Below, 10 crystals that contain vanadium with their density and elastic constant C11, each value calculated at the PET-OMat-S level in UPET. Not all of these crystals are necessarily makeable. The calculations don't address that, and some exist only on paper.

| crystal | density (g/cm³) | C11 (GPa) |
|---|---|---|
| TaV2N3 (P-6m2) | 9.5 | 648.28 |
| VMoC (P3m1) | 7.5 | 449.39 |
| HfV2CN2 (I4/mmm) | 8.7 | 431.40 |
| ZrVN2 (R-3m) | 6.7 | 359.20 |
| VMnN (I4_1md) | 6.3 | 354.27 |
| Hf2TiVMo8 (P-4m2) | 9.8 | 280.78 |
| Sr2VPtO6 (P4/mmm) | 6.8 | 262.07 |
| VGaC2 (P3m1) | 4.9 | 255.72 |
| Ca2VBO6 (R3) | 3.3 | 135.23 |
| Li3VO4 (I-42m) | 2.6 | 99.81 |

The elastic constant C11 of TaV2N3 is the highest in the set (648.28 GPa), and that of Li3VO4 is the lowest (99.81 GPa). Crystals with a higher elastic constant C11 tend to have a higher density as well, though not without exceptions. Compare VMoC with Hf2TiVMo8: elastic constant C11 449.39 GPa against 280.78 GPa, so VMoC has the higher elastic constant C11. Its density, 7.5 g/cm³, is still lower than the 9.8 g/cm³ of Hf2TiVMo8. Splitting the table, the 3 crystals that contain oxygen average 165.70 GPa in elastic constant C11, against 397.01 GPa for all others.